Crystals that contain selenium compared by formation energy, onset of strong absorption and extinction coefficient at 193 nm

Below are the formation energy, onset of strong absorption and extinction coefficient at 193 nm of 6 crystals that contain selenium. The values are results of r2SCAN+rVV10 calculations carried out with VASP 6.6.1. The mean atomic mass given in the table is obtained from the formula, not from the calculations.

```
crystal      structure  formation energy (eV/atom)  onset of absorption above 10 per μm (eV)  extinction coefficient at 193 nm  mean atomic mass (u)
SnSe              Pnma                     −0.4803                                      1.56                               2.3                 98.84
Se2C              Cmce                      0.6735                                      2.51                               0.5                 56.65
ZnCuAgSiSe4        I-4                     −0.4331                                      2.13                               1.8                 72.60
CuAgHgSiSe4        I-4                     −0.3141                                      1.50                               1.6                 89.50
Bi3SbTe4Se2         Pm                     −0.3100                                      1.32                               1.1                141.70
WSe2          P6_3/mmc                     −0.6068                                      1.83                               2.4                113.93
```

The onset of strong absorption ranges from 1.32 eV for Bi3SbTe4Se2 to 2.51 eV for Se2C. For most crystals in the table, a higher onset of strong absorption corresponds to a lower mean atomic mass. WSe2 has a higher onset of strong absorption than CuAgHgSiSe4 (1.83 eV against 1.50 eV), but its mean atomic mass is higher (113.93 u against 89.50 u). Not all of these crystals are necessarily possible to make, and this is not shown by calculations of this kind. Some exist only on paper.